The table below lists the estimated Vickers hardness and minimum optical phonon frequency of 9 crystals that contain gallium, all calculated with PET-OMAD-S in UPET.

| crystal | structure | estimated Vickers hardness (GPa) | min. optical phonon at Γ (cm⁻¹) |
|---|---|---|---|
| AlGa3Sb4 | P-4m2 | 4.07 | 49.02 |
| Ga2SbP | P-4m2 | 5.16 | 73.31 |
| Ga5SbAs4 | Imm2 | 5.47 | 55.35 |
| Al3GaAs3P | R3m | 5.62 | 54.58 |
| GaAs | Pa-3 | 5.74 | 67.45 |
| AlGa2As2P | Imm2 | 5.80 | 71.83 |
| Ga4AsP3 | P-4m2 | 6.54 | 71.57 |
| GaBAs2 | P-4m2 | 8.64 | 106.54 |
| GaIn3N4 | P-4m2 | 8.68 | 87.56 |

A higher estimated Vickers hardness tended to go with a higher minimum optical phonon frequency in this table. GaAs and Ga2SbP were one exception. Although GaAs had the higher estimated Vickers hardness (5.74 GPa, against 5.16 GPa for Ga2SbP), its minimum optical phonon frequency of 67.45 cm⁻¹ was lower than the 73.31 cm⁻¹ of Ga2SbP. For the 3 crystals that contain aluminium, the mean minimum optical phonon frequency came to 58.48 cm⁻¹. For the remaining crystals it came to 76.96 cm⁻¹. Of the crystals in the table, GaBAs2 had the highest minimum optical phonon frequency (106.54 cm⁻¹) and AlGa3Sb4 the lowest minimum optical phonon frequency (49.02 cm⁻¹).